Calculated values of elastic constant C44, entropy at 298 K and heat capacity at 300 K follow for 17 crystals that contain magnesium. Method: PET-OMAD-S. Program: UPET 0.3.1.

| crystal | structure | C44 (GPa) | entropy at 298 K (J/(K·mol of atoms)) | isobaric heat capacity at 300 K (J/(K·mol of atoms)) |
|---|---|---|---|---|
| NaMgSb | P4/nmm | 12.35 | 38 | 24.8 |
| Li2MgPb | Heusler | 35.35 | 35 | 24.6 |
| MgTe | rock salt | 26.51 | 41 | 24.5 |
| MgInNi2 | Heusler | 83.32 | 33 | 24.0 |
| MgCdTe2 | P3m1 | 10.31 | 44 | 24.0 |
| MgPd3 | Cu3Au type | 79.48 | 34 | 23.9 |
| MgNiAs | half-Heusler | 44.90 | 30 | 23.6 |
| Li2MgTl | Heusler | 36.90 | 33 | 23.6 |
| MgSiSe3 | R-3 | 26.50 | 31 | 23.4 |
| LiMg | CsCl type | 27.79 | 28 | 23.4 |
| Li2MgIn | Heusler | 39.89 | 30 | 23.2 |
| MgSe | zinc blende | 16.71 | 35 | 23.2 |
| MgGeS3 | R-3 | 28.66 | 26 | 22.6 |
| RbMgF3 | cubic perovskite | 47.68 | 26 | 22.6 |
| MgNi3C | Pm-3m | 51.19 | 25 | 21.1 |
| MgO | rock salt | 149.28 | 14 | 19.0 |
| MgH2 | rutile | 32.37 | 11 | 12.0 |

A higher heat capacity at 300 K tends to go with a higher entropy at 298 K, though not in every case. MgNiAs goes against this. Its heat capacity at 300 K is higher than that of MgSe (23.6 J/(K·mol of atoms) against 23.2 J/(K·mol of atoms)), yet its entropy at 298 K is lower (30 J/(K·mol of atoms) against 35 J/(K·mol of atoms)). The same holds for Li2MgPb compared with MgCdTe2. The heat capacity at 300 K of Li2MgPb, 24.6 J/(K·mol of atoms), is higher than the 24.0 J/(K·mol of atoms) of MgCdTe2, yet its entropy at 298 K, 35 J/(K·mol of atoms), is lower than 44 J/(K·mol of atoms). MgCdTe2 (24.0 J/(K·mol of atoms)) and MgNiAs (23.6 J/(K·mol of atoms)) are close in heat capacity at 300 K, yet their entropy at 298 K values, 44 J/(K·mol of atoms) and 30 J/(K·mol of atoms), differ clearly.